## Computed band gap on the k-point mesh and maximum atomic spin moment of crystals that contain iron

Calculations with r2SCAN in VASP gave the band gap on the k-point mesh and maximum atomic spin moment shown here. The table contains 8 crystals that contain iron. These calculations start from structures relaxed with PBE+U. Gaps under 0.1 eV are given as zero. Unlike the other columns, the mean atomic mass is fixed by the formula.

```
crystal           gap on the k-point mesh (eV)  max. spin moment of an atom (μB)  mean atomic mass (u)
La3FeO6 (Cmc2_1)                          2.52                               3.9                  56.9
V2Fe7Pb4O17 (P1)                          0.00                               4.1                  53.1
Y2Fe2O5 (Pbam)                            0.74                               3.5                  41.1
Fe2AgF6 (P4_2nm)                          0.00                               4.2                  37.1
Fe2Ag2B2O7 (Cc)                           1.38                               4.0                  35.5
Mn3Fe2O6 (P1)                             0.00                               4.5                  33.9
Fe6OF11 (Amm2)                            0.00                               4.0                  31.1
Fe2SO4 (P2_1/c)                           0.71                               3.6                  29.7
```

A larger band gap on the k-point mesh tends to go with a smaller maximum atomic spin moment. The rule does not hold for every pair. La3FeO6 and Y2Fe2O5 go against this tendency. La3FeO6 has the larger band gap on the k-point mesh of the two (2.52 eV against 0.74 eV). Yet its maximum atomic spin moment is larger (3.9 μB against 3.5 μB).